Entropy at 298 K and linear thermal expansion coefficient at 300 K for crystals that contain zirconium

We calculated the entropy at 298 K and linear thermal expansion coefficient at 300 K of 11 crystals that contain zirconium. The method was PBEsol, and the program was VASP. The results are in the table. We did not calculate the mean atomic mass. We read it off the chemical formula.

| crystal | structure | entropy at 298 K (J/(K·mol of atoms)) | linear thermal expansion at 300 K (×10⁻⁶/K) | mean atomic mass (u) |
|---|---|---|---|---|
| ZrTi3C4 | Pm-3m | 13.6 | 6.0 | 35.4 |
| ZrHf3C4 | Pm-3m | 18.6 | 5.4 | 84.3 |
| ZrSi2 | Cmcm | 22.9 | 8.1 | 49.1 |
| ZrNiGe | half-Heusler | 28.4 | 7.8 | 74.2 |
| ZrPtSi | half-Heusler | 29.4 | 6.4 | 104.8 |
| Ba2ZrO4 | I4/mmm | 29.5 | 11.8 | 61.4 |
| ZrIr3 | Cu3Au type | 34.4 | 6.6 | 167.0 |
| LuZrRu2 | Heusler | 34.8 | 7.5 | 117.1 |
| ZrSnS4 | I-4 | 36.2 | 24.4 | 56.4 |
| ZrTi3 | Cu3Au type | 37.2 | 8.5 | 58.7 |
| ZrAu2 | I4/mmm | 42.0 | 10.2 | 161.7 |

The linear thermal expansion coefficient at 300 K ranged from 5.4 ×10⁻⁶/K for ZrHf3C4 to 24.4 ×10⁻⁶/K for ZrSnS4. We saw a tendency in the table. Where the linear thermal expansion coefficient at 300 K was larger, the entropy at 298 K was mostly higher too. An exception appeared with ZrSi2. Its linear thermal expansion coefficient at 300 K of 8.1 ×10⁻⁶/K exceeded the 6.6 ×10⁻⁶/K of ZrIr3. Its entropy at 298 K of 22.9 J/(K·mol of atoms) was nonetheless lower than that of ZrIr3, which was 34.4 J/(K·mol of atoms).